The table lists the lattice parameter c and band gap of 7 crystals of space group P6_3/mmc that contain chlorine, calculated with r2SCAN in VASP. The column for mean atomic mass is derived from the formula alone.

\begin{tabular}{lrrr}
\hline
crystal & mean atomic mass (u) & c (Å) & band gap (eV) \\
\hline
CsMgCl3 & 52.71 & 6.1619 & 6.11 \\
PbClF & 87.22 & 8.1795 & 3.86 \\
CsNiCl3 & 59.59 & 5.9287 & 2.28 \\
RbNiCl3 & 50.10 & 5.8888 & 2.17 \\
RbVCl3 & 48.55 & 6.1580 & 1.41 \\
CsCoCl3 & 59.64 & 5.9784 & 0.69 \\
RbCuCl3 & 51.07 & 5.8739 & 0.00 \\
\hline
\end{tabular}

The band gap follows the lattice parameter c in most cases: a larger lattice parameter c, a larger band gap. Compare RbVCl3 and CsNiCl3: lattice parameter c 6.1580 Å and 5.9287 Å, band gap 1.41 eV and 2.28 eV. Despite the larger lattice parameter c, RbVCl3 has the smaller band gap.

PbClF marks the upper end of the lattice parameter c range with 8.1795 Å, and RbCuCl3 the lower end with 5.8739 Å. The lattice parameter c of CsMgCl3 (6.1619 Å) is close to that of RbVCl3 (6.1580 Å). Their band gaps, 6.11 eV and 1.41 eV, are not.